This table holds 6 point defects in crystals that contain germanium. Its columns give the density of states near the Fermi level and distance to the site's neighbours. All values came from GFN1-xTB calculations in tblite.

```
crystal,crystal structure,defect,DOS within 0.4 eV of the Fermi level (states/eV per atom),mean distance to neighbours (Å)
Si7Ge,R-3m,"As-doped, +0.8% biaxial strain in the (0001) plane, cell of 32 atoms",0.70,2.651
Ge,I4_1/amd,"12.5% As, +0.5% biaxial strain in the (001) plane",0.37,2.584
Ge7Sn,R3m,"Ga-doped, cell of 32 atoms",0.12,2.505
Si3Ge4Sn,P3m1,"Al-doped, cell of 32 atoms",0.13,2.478
Si6GeC5,Cm,16.7% Ga,0.07,2.104
Si5Ge3SnC3,P3m1,6.67% Al,0.13,2.034
```

The distance to the site's neighbours ranged from 2.034 Å for Si5Ge3SnC3 with 6.67% Al to 2.651 Å for As-doped Si7Ge. We saw a tendency in the table. Where the density of states near the Fermi level was higher, the distance to the site's neighbours was mostly larger too. The tendency failed for Si5Ge3SnC3 with 6.67% Al and Ga-doped Ge7Sn. Si5Ge3SnC3 with 6.67% Al had a higher density of states near the Fermi level (0.13 states/eV per atom against 0.12 states/eV per atom). But its distance to the site's neighbours of 2.034 Å was smaller than the 2.505 Å of Ga-doped Ge7Sn.